Calculated net spin moment per atom, volume per atom and degree of spin polarisation near the Fermi level for crystals of space group I4/mmm that contain cobalt

The net spin moment per atom, volume per atom and degree of spin polarisation near the Fermi level of 18 crystals of space group I4/mmm that contain cobalt were calculated with PBEsol, using VASP, and are collected in the table.

| crystal | net moment per atom (μB) | volume per atom (Å³) | degree of spin polarisation (%) |
|---|---|---|---|
| Co4Ni3 | 1.191 | 10.37 | 72.65 |
| Fe4Co4N | 1.738 | 10.38 | 53.44 |
| Fe2Co | 1.664 | 10.44 | 35.65 |
| FeCo4 | 1.764 | 10.55 | 58.95 |
| FeCo2Ni | 1.589 | 10.58 | 63.87 |
| Co3Cu | 1.227 | 10.63 | 75.61 |
| Fe4CoNi3 | 1.644 | 10.73 | 31.14 |
| Co8Pt | 1.498 | 10.97 | 66.15 |
| Co4Rh | 1.421 | 11.14 | 41.05 |
| TiCo3 | 0.719 | 11.26 | 56.73 |
| Co4Pd | 1.380 | 11.30 | 71.27 |
| Co2Pd | 1.229 | 11.90 | 61.32 |
| InCo2Ni | 0.753 | 12.53 | 73.18 |
| TaAl2Co | 0.122 | 14.28 | 17.72 |
| LaCo2P2 | 0.168 | 15.37 | 35.77 |
| SmCo2Ge2 | 1.167 | 15.87 | 73.45 |
| TlCo2S2 | 0.318 | 16.97 | 20.06 |
| YCo2Pb2 | 0.254 | 20.34 | 10.35 |

With 20.34 Å³, YCo2Pb2 shows the largest volume per atom of the crystals listed, whereas Co4Ni3 shows the smallest volume per atom, 10.37 Å³. In most cases, the net spin moment per atom is smaller where the volume per atom is larger. Fe4CoNi3 and Co4Ni3 depart from this tendency. Fe4CoNi3 has the larger volume per atom (10.73 Å³ against 10.37 Å³), yet its net spin moment per atom (1.644 μB) is larger than that of Co4Ni3 (1.191 μB). Averaged over the 5 crystals that contain iron, the volume per atom is 10.54 Å³. For the remaining crystals, the mean is 13.30 Å³.